The table below lists the Debye temperature, longitudinal speed of sound and density I have calculated so far for 7 crystals of space group Pmma, using PBE in VASP 6.6.1.

<table>
<tr><th>crystal</th><th>elastic Debye temperature (K)</th><th>longitudinal speed of sound (km/s)</th><th>density (g/cm³)</th></tr>
<tr><td>TiSiO4</td><td>460.43</td><td>8.9</td><td>1.863</td></tr>
<tr><td>SiGe</td><td>447.82</td><td>6.2</td><td>3.812</td></tr>
<tr><td>PtW</td><td>360.25</td><td>5.0</td><td>20.244</td></tr>
<tr><td>CuRh</td><td>335.37</td><td>5.0</td><td>10.404</td></tr>
<tr><td>HfTiSiGe</td><td>266.72</td><td>4.5</td><td>8.011</td></tr>
<tr><td>GeSn</td><td>233.19</td><td>3.8</td><td>5.280</td></tr>
<tr><td>CsCaIBr2</td><td>153.83</td><td>2.9</td><td>3.665</td></tr>
</table>

Knowing the longitudinal speed of sound of a crystal here tells me little about its density.